## Calculated mean nearest-neighbour distance and minimum direct gap of crystals that contain antimony

The following table reports the mean nearest-neighbour distance and minimum direct gap of 12 crystals that contain antimony. All values were computed at the r2SCAN level with VASP.

| crystal | mean nearest-neighbour distance (Å) | minimum direct gap (eV) |
|---|---|---|
| Ba2Sb2O5 (P2_1/c) | 2.127 | 2.046 |
| B6Sb (R-3m) | 1.815 | 2.621 |
| B5Sb2P3 (R3m) | 2.007 | 1.546 |
| B2SbP (P3m1) | 2.041 | 1.355 |
| Al3Sb2As (I-4m2) | 2.584 | 1.305 |
| CuSiSbS (R3m) | 2.293 | 1.166 |
| AlBSbP (P3m1) | 2.163 | 1.395 |
| Al3SbAs2 (I-4m2) | 2.509 | 1.597 |
| AlSbAsP (P3m1) | 2.493 | 0.772 |
| Al3GaSb4 (P-43m) | 2.670 | 0.977 |
| Al4Sb3P (R3m) | 2.556 | 0.665 |
| Sr3Sb4 (Fdd2) | 3.096 | 0.704 |

Among the crystals considered, B6Sb has the largest minimum direct gap (2.621 eV) and Al4Sb3P the smallest (0.665 eV). In general, a larger mean nearest-neighbour distance is accompanied by a smaller minimum direct gap. An exception is Al3Sb2As: its mean nearest-neighbour distance (2.584 Å) is larger than that of AlSbAsP (2.493 Å), yet its minimum direct gap (1.305 eV) is larger than that of AlSbAsP (0.772 eV). The mean minimum direct gap is 1.729 eV for the 4 crystals that contain boron and 1.154 eV for the rest of the set. Comparable values of the mean nearest-neighbour distance (2.509 Å for Al3SbAs2, 2.493 Å for AlSbAsP) are accompanied by distinctly different values of the minimum direct gap (1.597 eV and 0.772 eV). Calculations of this kind do not establish whether all of these crystals can be made, and some of them exist only on paper.